Calculated minimum optical phonon frequency and maximum zone-centre phonon frequency without LO shift of crystals of three elements

We calculated the minimum optical phonon frequency and maximum zone-centre phonon frequency without LO shift of 15 crystals of three elements with MACE-MPA-0 in MACE and give the results in the table.

| crystal | structure | min. optical phonon at Γ (cm⁻¹) | max. phonon at Γ, no LO shift (cm⁻¹) |
|---|---|---|---|
| Sc2BN3 | P3m1 | −276 | 999 |
| Ca2GeO4 | P6_3mc | −171 | 913 |
| Mg3Hf2O7 | Cmc2_1 | −67 | 724 |
| Cr2MoO9 | Cmmm | −428 | 689 |
| Hf4TiO10 | C2/m | −146 | 654 |
| MgWN2 | P6_3/mmc | 49 | 550 |
| VPbO2 | R-3m | −30 | 404 |
| AlAuS2 | C2/m | −36 | 374 |
| Ta3Fe3S8 | R-3m | −150 | 345 |
| CoRuSi4 | R-3m | 86 | 334 |
| GaAlSb2 | R3m | 50 | 281 |
| Ga4InAs5 | R3m | 35 | 250 |
| TaNbW2 | P4/mmm | 135 | 221 |
| LuAlAu | half-Heusler | 112 | 200 |
| GeSnSe4 | Cmmm | −58 | 161 |

- The highest minimum optical phonon frequency in the set belongs to TaNbW2 at 135 cm⁻¹, the lowest to Cr2MoO9 at −428 cm⁻¹.
- Sorting by maximum zone-centre phonon frequency without LO shift roughly sorts by minimum optical phonon frequency as well, but in the opposite direction.
- CoRuSi4 and GeSnSe4 go the other way. Although the maximum zone-centre phonon frequency without LO shift of CoRuSi4 is higher (334 cm⁻¹ versus 161 cm⁻¹), its minimum optical phonon frequency of 86 cm⁻¹ is higher than the −58 cm⁻¹ found for GeSnSe4.
- The same holds for MgWN2 against Ta3Fe3S8. With 550 cm⁻¹, the maximum zone-centre phonon frequency without LO shift of MgWN2 is higher than that of Ta3Fe3S8 (345 cm⁻¹), and still the minimum optical phonon frequency of MgWN2, 49 cm⁻¹, is higher than that of Ta3Fe3S8, −150 cm⁻¹.
- The 5 crystals that contain oxygen have a mean minimum optical phonon frequency of −168 cm⁻¹, the others one of −5 cm⁻¹.

A few words on reading the phonon table: any frequency listed as negative is really imaginary, and an imaginary mode shows that the structure is not stable in this form.